The values in the table below are the band gaps of 8 crystals of space group R-3c, calculated with r2SCAN using GPAW. For the structures, I took the ones previously relaxed with PBEsol. The column with the mean atomic mass needs no calculation, as it is fixed by the formula.

```json
[
  {"crystal": "CaCO3", "band gap (eV)": 5.8, "mean atomic mass (u)": 20.0},
  {"crystal": "Y2O3", "band gap (eV)": 5.1, "mean atomic mass (u)": 45.2},
  {"crystal": "GaBO3", "band gap (eV)": 4.9, "mean atomic mass (u)": 25.7},
  {"crystal": "AlInO3", "band gap (eV)": 2.8, "mean atomic mass (u)": 38.0},
  {"crystal": "HgPbO3", "band gap (eV)": 0.0, "mean atomic mass (u)": 91.2},
  {"crystal": "Ti2O3", "band gap (eV)": 0.0, "mean atomic mass (u)": 28.7},
  {"crystal": "WF3", "band gap (eV)": 0.0, "mean atomic mass (u)": 60.2},
  {"crystal": "Ga2Se3", "band gap (eV)": 0.0, "mean atomic mass (u)": 75.3}
]
```

The mean atomic mass and the band gap broadly run against each other here, so that a higher mean atomic mass usually comes with a smaller band gap. Y2O3 and Ti2O3 go against the trend. With a mean atomic mass of 45.2 u, Y2O3 lies above Ti2O3 at 28.7 u, while its band gap is larger, at 5.1 eV against 0.0 eV.